### Crystals that contain sulfur: calculated densities

The following table summarizes calculated densities for 17 crystals that contain sulfur. The calculations employed PBE as implemented in the unnamed plane-wave code. Unlike the other columns, the mean atomic mass is determined by the formula alone and not by the calculations.

```
crystal            structure  mean atomic mass (u)  density (g/cm³)
PbS                     I4mm                119.63             7.32
Sb5S2                   R-3m                 96.13             5.62
Cd3Hg2S5               I-4m2                 89.87             5.64
TaAgS2                 P-3m1                 88.23             7.90
PtS2                P6_3/mmc                 86.40             7.28
BaS              zinc blende                 84.70             3.23
La2AgS4                F-43m                 73.42             3.80
Zn2Be3Cd2Hg3S10           P1                 65.25             5.14
Ta2SN4                    Cm                 64.28             5.50
ScHfS3                  P4mm                 63.93             4.18
HfS4                   F-43m                 61.35             5.17
BeCd2S3                 Imm2                 55.00             4.24
ZrS2                P4_2/mnm                 51.78             3.67
Zn3S5                   P3m1                 44.55             3.31
Mg4CdS3                P-3m1                 38.23             3.20
Mn2B2S                P4/mmm                 32.71             4.62
MgBeS3                 P-3m1                 25.90             2.36
```

Of all entries, TaAgS2 shows the highest density, 7.90 g/cm³, whereas the density of MgBeS3, 2.36 g/cm³, is the lowest. In general, the density is higher where the mean atomic mass is higher, although the relation is not strict. This tendency is not without exceptions. Although BaS has the higher mean atomic mass (84.70 u against 32.71 u for Mn2B2S), its density of 3.23 g/cm³ is lower than that of Mn2B2S, 4.62 g/cm³. The lower density of BaS relative to Mn2B2S, despite its heavier atoms, follows from the volume per atom: 43.53 Å³ for BaS against 11.77 Å³ for Mn2B2S. A similar mean atomic mass does not imply a similar density, as the case of Cd3Hg2S5 (89.87 u, 5.64 g/cm³) and TaAgS2 (88.23 u, 7.90 g/cm³) shows.